Elastic constant C13, shear modulus, minimum direct gap and density of crystals that contain germanium

For 12 crystals that contain germanium, we calculated the elastic constant C13, shear modulus, minimum direct gap and density with PBEsol in the unnamed plane-wave code, and the results are collected in the table below.

| crystal | C13 (GPa) | shear modulus (GPa) | minimum direct gap (eV) | density (g/cm³) |
|---|---|---|---|---|
| ZnGeO3 (R-3) | 100 | 55.5 | 2.5 | 6.2 |
| ZrGe2O6 (P-31m) | 152 | 117.9 | 3.7 | 5.9 |
| GeSb2O6 (R3) | 15 | 33.9 | 1.9 | 5.6 |
| ZnBeGe2N4 (I-4) | 145 | 117.5 | 2.4 | 5.6 |
| Ti2GeSnO6 (P4/mmm) | 125 | 86.9 | 1.4 | 5.5 |
| SiGe3 (P-4m2) | 48 | 53.2 | 0.6 | 4.6 |
| Mg2SiGeO6 (R3) | 80 | 110.2 | 4.8 | 4.4 |
| Si2GeSn (P31m) | 29 | 45.1 | 0.3 | 4.3 |
| Al4GeSb2Se (I-42m) | 42 | 29.5 | 0.7 | 4.0 |
| GeO2 (P4_12_12) | 9 | 23.4 | 3.4 | 3.9 |
| Si4Ge (R-3m) | 41 | 59.9 | 1.2 | 3.0 |
| Si14GeSn (P-42m) | 59 | 56.5 | 0.2 | 2.9 |

ZrGe2O6 shows the highest shear modulus in the set, 117.9 GPa, and GeO2 the lowest, 23.4 GPa. A higher shear modulus is, for most entries, accompanied by a higher elastic constant C13. One departure from this trend involves Si2GeSn and Al4GeSb2Se: although the shear modulus of Si2GeSn is higher (45.1 GPa versus 29.5 GPa), its elastic constant C13, 29 GPa, is lower than that of Al4GeSb2Se, 42 GPa.